This table holds calculated effective hole mass, effective electron mass and mean nearest-neighbour distance for 6 crystals that contain antimony. The method is PBE, the program VASP 6.6.1.

| crystal | structure | hole mass (mₑ) | electron mass (mₑ) | mean nearest-neighbour distance (Å) |
|---|---|---|---|---|
| Al5GaSb4As2 | Pm | 0.15 | 0.075 | 2.56 |
| Al8In2Sb4AsP5 | Cm | 0.29 | 0.135 | 2.48 |
| BiSbTe2Se | Pm | 0.25 | 0.142 | 2.95 |
| BaCdSbF | P4/nmm | 0.32 | 0.185 | 2.83 |
| BiSbTe3 | Pmc2_1 | 0.22 | 0.242 | 2.95 |
| K2CuSb | Cmcm | 1.31 | 0.422 | 3.06 |

As a rule, where the mean nearest-neighbour distance is larger, the effective electron mass is larger too. Against this tendency, Al5GaSb4As2 has a larger mean nearest-neighbour distance than Al8In2Sb4AsP5 (2.56 Å against 2.48 Å) and yet a smaller effective electron mass (0.075 mₑ against 0.135 mₑ). The largest mean nearest-neighbour distance in the table belongs to K2CuSb, 3.06 Å, the smallest to Al8In2Sb4AsP5, 2.48 Å.